For 14 crystals that contain fluorine we tabulate the density and volume per atom. These are computed results, obtained with PBE using VASP 6.6.1. Unlike the other columns, the mean atomic mass is fixed by the formula and was not computed.

```
crystal,structure,density (g/cm³),volume per atom (Å³),mean atomic mass (u)
LiF,P6_222,2.33,9.25,13
LiF,R-3m,2.23,9.64,13
YGaF4,P6/mmm,4.79,13.57,39
Al2SiF2,P-3m1,2.91,13.69,24
ScZnF2,P4/mmm,4.37,14.10,37
Zn4F3,Im-3m,5.17,14.61,46
PtF2,Pnnm,8.80,14.66,78
CdF2,P6_3/mmc,5.14,16.21,50
HfF,zinc blende,10.02,16.37,99
TeS2F2,I4/mmm,4.61,16.56,46
Rb2AuPtF6,Fm-3m,6.11,18.40,68
HoAuF4,P-1,6.45,18.78,73
YF,wurtzite,4.32,20.75,54
Y3Si2F,P-6m2,4.05,23.36,57
```

There is a tendency, rather than a strict rule, for a higher mean atomic mass to accompany a larger volume per atom. The trend does not hold for PtF2 and YF. Although the mean atomic mass of PtF2 is higher (78 u against 54 u), its volume per atom of 14.66 Å³ is smaller than the 20.75 Å³ of YF. Averaged over the 3 crystals that contain yttrium, the volume per atom is 19.23 Å³. For the remaining crystals it is 14.75 Å³.